### Calculated values: minimum direct gap, volume per atom and density of crystals that contain lead

Below are 8 crystals that contain lead with their minimum direct gap, volume per atom and density. The values come from calculations with WC, run in SIESTA. The mean atomic mass needs no calculation. The formula alone fixes it. Calculations of this kind do not show whether all of these crystals can be made. Some exist only on paper.

| crystal | structure | minimum direct gap (eV) | volume per atom (Å³) | density (g/cm³) | mean atomic mass (u) |
|---|---|---|---|---|---|
| CdPbTeSe | P3m1 | 1.206 | 35.05 | 6.233 | 132 |
| PbSe | rock salt | 0.319 | 29.03 | 8.184 | 143 |
| PbCl2 | Pnma | 3.747 | 25.45 | 6.048 | 93 |
| Sr2HfPbO6 | I4/m | 2.059 | 14.16 | 7.705 | 66 |
| Pb3TeSe2 | Immm | 0.336 | 30.68 | 8.184 | 151 |
| SrZr2PbO6 | Cmmm | 3.085 | 13.90 | 6.847 | 57 |
| HgPbTeSe | P3m1 | 0.682 | 35.37 | 7.211 | 154 |
| HfPbO2F2 | R3m | 3.499 | 13.66 | 9.235 | 76 |

At 35.37 Å³, the volume per atom of HgPbTeSe is the largest here. The volume per atom of HfPbO2F2, 13.66 Å³, is the smallest. The volume per atom and the mean atomic mass tend to go together. A larger volume per atom usually comes with a higher mean atomic mass. One exception is CdPbTeSe against PbSe. CdPbTeSe has the larger volume per atom (35.05 Å³ against 29.03 Å³), but its mean atomic mass is lower: 132 u against 143 u. The mean volume per atom is 13.91 Å³ for the 3 crystals that contain oxygen and 31.12 Å³ for the rest.